For 10 crystals of space group I4/mmm that contain hydrogen I computed the density and volume per atom using PBE as implemented in the unnamed plane-wave code. The values are collected below. Mean atomic masses follow from the formulas and are given here only for comparison.

| crystal | density (g/cm³) | mean atomic mass (u) | volume per atom (Å³) |
|---|---|---|---|
| AlH7 | 1.15 | 4 | 6.15 |
| RbAl4H5 | 1.90 | 20 | 17.37 |
| NbH8 | 2.35 | 11 | 7.94 |
| TiH2 | 3.84 | 17 | 7.19 |
| BaH | 4.69 | 69 | 24.51 |
| Ga8H | 5.91 | 62 | 17.46 |
| In2TeH2 | 5.96 | 72 | 20.01 |
| LaH | 6.35 | 70 | 18.29 |
| Mo3H | 9.56 | 72 | 12.55 |
| Hf3H4 | 11.62 | 77 | 11.01 |

The density ranges from 1.15 g/cm³ for AlH7 to 11.62 g/cm³ for Hf3H4. Crystals with a higher mean atomic mass mostly have a higher density as well, though not without exceptions. RbAl4H5 does not fit this: its mean atomic mass is higher than that of NbH8 (20 u against 11 u), yet its density is lower (1.90 g/cm³ against 2.35 g/cm³). I find RbAl4H5 less dense than NbH8 even though its atoms are heavier. This comes from the volume per atom, which is 17.37 Å³ for RbAl4H5 and 7.94 Å³ for NbH8.

PBE tends to give slightly larger volumes than measured, and therefore slightly low densities.